The table collects PET-OMat-S results from UPET for the mean nearest-neighbour distance and surface energy of 8 films that contain sulfur.

```
crystal,crystal structure,film,mean nearest-neighbour distance (Å),surface energy (J/m²)
SrLiSbS3(001),P2_1/c,12.1 Å,2.54,0.287
LiNbS2(10-10),P6_3/mmc,8.7 Å,2.47,1.279
NaCrS2(11-20),R-3m,8.8 Å,2.46,0.764
Al2S3(10-11),R-3c,7.5 Å,2.35,0.087
GaW4S8(001),F-43m,9.8 Å,2.34,0.419
MgZn4S5(11-20),R3m,7.8 Å,2.31,0.409
In2CS(11-20),R3m,11.5 Å,2.27,0.693
CuS(001),Cmcm,21.9 Å,2.20,0.592
```

Of all crystals listed, SrLiSbS3(001) shows the largest mean nearest-neighbour distance, at 2.54 Å, while CuS(001) shows the smallest, at 2.20 Å. Across the table, the mean nearest-neighbour distance does not follow the surface energy in any clear way.